The density and bulk modulus shown for these 8 crystals of space group P4/mmm are calculated values, obtained with MACE-MPA-0 in MACE.

```
crystal,density (g/cm³),bulk modulus (GPa)
Al4NiPtRu2,8.712,198
MnFeNi5Pd,8.838,181
Sr2ScNbO6,4.916,147
Ni3RuSi8,5.009,167
TiCo6AgC2,8.293,200
Mg2ZrSnO6,4.322,166
NiIrSn4,9.413,89
MnFeNi5Pt,10.360,196
```

As far as this table goes, bulk modulus and density appear unrelated.

A calculation can describe a crystal without showing that it can be made. Some of the crystals here exist only on paper.